We calculated the formation energy, density and volume per atom of 15 crystals that contain copper with optB88-vdW, using SIESTA, and list them in the table. Unlike the other columns, the mean atomic mass is not calculated but taken from the chemical formula.

```
crystal                    mean atomic mass (u)  formation energy (eV/atom)  density (g/cm³)  volume per atom (Å³)
ZnCu2O3 (Pmmn)                               40                     −1.0026             6.39                10.409
CaZnCu4O6 (Pmm2)                             38                     −1.3069             5.61                11.239
Mg2Cu3O5 (Imm2)                              32                     −1.5055             4.45                11.909
Al4Ni3Cu (P4/mmm)                            43                     −0.5543             5.75                12.543
NiCu2Pt (I4/mmm)                             95                     −0.0516            12.47                12.681
AlNiCuIr (R3m)                               85                     −0.2266            11.01                12.870
AlCu2Pt (R3m)                                87                     −0.3985            10.70                13.545
TiCu2Mo (P4mm)                               68                      0.0895             7.96                14.124
InCu2 (P6_3/mmc)                             81                      0.1329             8.57                15.626
Al4CuRh (I422)                               46                     −0.4375             4.85                15.649
CuAg3 (P6_3/mmc)                             97                      0.0813             9.77                16.455
In2CuAg3Au2 (Pmm2)                          126                      0.0694            11.25                18.641
Ta2CuAgS6 (Cmmm)                             73                     −0.6958             6.06                19.895
VCu3Se4 (P-43m)                              70                     −0.3919             5.27                21.965
KCuCl3 (cubic perovskite)                    42                     −1.3865             3.03                22.911
```

Crystals with a higher mean atomic mass tend to have a higher density as well. One exception is VCu3Se4, which has a higher mean atomic mass than ZnCu2O3 (70 u against 40 u) but a lower density (5.27 g/cm³ against 6.39 g/cm³). Comparing VCu3Se4 with ZnCu2O3, the heavier atoms of VCu3Se4 would by themselves raise its density, but they occupy more room, 21.965 Å³ per atom against 10.409 Å³. As density is the mean atomic mass over the volume per atom, this difference in volume is what makes VCu3Se4 the less dense of the two. Al4CuRh and CaZnCu4O6 also go against the tendency. With 46 u for Al4CuRh and 38 u for CaZnCu4O6, Al4CuRh has the higher mean atomic mass, and yet its density of 4.85 g/cm³ is lower than that of CaZnCu4O6 at 5.61 g/cm³. Although the atoms of Al4CuRh are heavier, it is the less dense of the two, because they take up more room: 15.649 Å³ per atom against 11.239 Å³ for CaZnCu4O6. Since density is the mean atomic mass divided by the volume per atom, the larger volume outweighs the heavier mass. The 3 crystals that contain nickel have a mean density of 9.74 g/cm³, against 6.99 g/cm³ for the others. Among these crystals, KCuCl3 has the lowest density, 3.03 g/cm³, and NiCu2Pt the highest, 12.47 g/cm³.